### Survey of effective hole mass and mean nearest-neighbour distance in crystals that contain silicon

This table collects the effective hole mass and mean nearest-neighbour distance of 7 crystals that contain silicon. The values come from PBE+D3 calculations carried out in SIESTA. Mean atomic masses are taken from the formulas, not from the calculations.

| crystal | hole mass (mₑ) | mean nearest-neighbour distance (Å) | mean atomic mass (u) |
|---|---|---|---|
| SiCO4 (C222_1) | 1.905 | 1.44 | 17.3 |
| Si3N4 (P6_3/m) | 1.003 | 1.75 | 20.0 |
| Mg2SiGeN4 (Pc) | 1.671 | 1.86 | 25.7 |
| Si3SnO8 (P2) | 1.317 | 1.80 | 27.6 |
| Mg3Si2SnN6 (P31m) | 1.372 | 1.86 | 27.7 |
| Mg2SiSnP4 (I-4) | 0.388 | 2.37 | 39.9 |
| SiGeAs2O (P2_1) | 0.439 | 2.01 | 53.3 |

The largest effective hole mass in the table belongs to SiCO4 (1.905 mₑ), the smallest to Mg2SiSnP4 (0.388 mₑ). The effective hole mass and the mean atomic mass broadly move in opposite directions across the table. Mg3Si2SnN6 and Si3N4 depart from this. Mg3Si2SnN6 has the larger effective hole mass (1.372 mₑ against 1.003 mₑ), yet its mean atomic mass is higher (27.7 u against 20.0 u).